Table of crystals that contain sulfur: mean nearest-neighbour distance and band gap

Calculated mean nearest-neighbour distance and band gap are given for 15 crystals that contain sulfur. The calculations were done with r2SCAN in VASP.

```
crystal,mean nearest-neighbour distance (Å),band gap (eV)
ZnIn2S4 (I-42m),2.3804,2.0
AgHgSI (Pmma),2.5854,1.6
Cd5Se2S3 (I-4m2),2.5824,1.2
Cd4TeS3 (P-43m),2.5988,1.1
MgCdSnS3 (P3m1),2.7140,0.9
MgCd2Se2S (P3m1),2.7441,0.7
CrCuS2 (R3m),2.2813,0.4
SiS2 (rutile),2.2200,0.4
TiS (NiAs type),2.4782,0.0
Ga2Ag2SeS3 (P1),2.3426,0.0
Cu4SeS (Amm2),2.2430,0.0
Cu2Pt2Te3S (I4/mmm),2.6139,0.0
Cu2HgPbS4 (I-42m),2.3711,0.0
NaSbS2 (P4/mmm),2.6957,0.0
CdSnTeS (R3m),2.8770,0.0
```

The mean nearest-neighbour distance and the band gap are not related in any clear way here. The mean nearest-neighbour distance ranges from 2.2200 Å for SiS2 to 2.8770 Å for CdSnTeS. A close pair in mean nearest-neighbour distance is formed by ZnIn2S4 and Cu2HgPbS4, with 2.3804 Å and 2.3711 Å. In band gap they are clearly apart: 2.0 eV and 0.0 eV.